Here are the outward shift of the neighbours and maximum shift of a host atom I got for 16 sulfur vacancies in crystals that contain sulfur. All values were calculated in GPAW 26.7.0 with PBEsol.

| crystal | crystal structure | defect | mean outward shift of neighbours (Å) | max. shift of a host atom (Å) |
|---|---|---|---|---|
| InS | Pnnm | S vacancy, cell of 31 atoms | -0.34 | 0.389 |
| LiHS | Pmc2_1 | S vacancy (site 1 of 2), cell of 23 atoms | -1.53 | 1.527 |
| WS2 | – | S vacancy, sheet, cell of 35 atoms | -0.02 | 0.080 |
| MnS | R-3m | S vacancy, cell of 27 atoms | -0.28 | 0.757 |
| Rb2Li2SeS | P2_1/m | S vacancy, cell of 23 atoms | 0.07 | 0.082 |
| Cd2SeS | P3m1 | S vacancy, cell of 35 atoms | -0.33 | 0.867 |
| HfNbS4 | – | S vacancy (next to 2 Hf and 1 Nb), sheet, cell of 35 atoms | 0.39 | 0.487 |
| GaInS2 | Pmn2_1 | S vacancy (next to 3 In), cell of 31 atoms | -0.27 | 0.440 |
| CdS | wurtzite | S vacancy, cell of 35 atoms | -0.40 | 0.658 |
| AgGaS2 | I-42d | S vacancy, cell of 31 atoms | -0.64 | 1.052 |
| W3SeS5 | – | S vacancy (site 5 of 5), sheet, cell of 26 atoms | -0.03 | 0.078 |
| Zr2HfS6 | – | S vacancy (next to 1 Hf and 2 Zr), sheet, cell of 26 atoms | 0.32 | 0.327 |
| ZrSnS4 | Imma | S vacancy (next to 1 Sn and 2 Zr), cell of 23 atoms | 0.20 | 0.414 |
| Y2ZnS4 | spinel | S vacancy, cell of 27 atoms | -1.06 | 1.159 |
| Na6LiAgS4 | C2/m | S vacancy (next to 1 Ag), cell of 23 atoms | -0.39 | 0.392 |
| CuS | P6_3/mmc | S vacancy (5-fold site), cell of 35 atoms | -0.45 | 0.572 |

The outward shift of the neighbours and the maximum shift of a host atom tended to move in opposite directions: where the outward shift of the neighbours was larger, the maximum shift of a host atom was mostly smaller. This did not hold for the S vacancy in HfNbS4 compared with the S vacancy in W3SeS5. With a larger outward shift of the neighbours of 0.39 Å against -0.03 Å, the S vacancy in HfNbS4 still had a larger maximum shift of a host atom, 0.487 Å against 0.078 Å.

Another exception was the S vacancy in MnS. Its outward shift of the neighbours of -0.28 Å was larger than the -0.39 Å of the S vacancy in Na6LiAgS4, but its maximum shift of a host atom, 0.757 Å, was larger than the 0.392 Å of the S vacancy in Na6LiAgS4. Of all the crystals in the table, the S vacancy in HfNbS4 came out with the largest outward shift of the neighbours, 0.39 Å, while the S vacancy in LiHS came out with the smallest outward shift of the neighbours, -1.53 Å.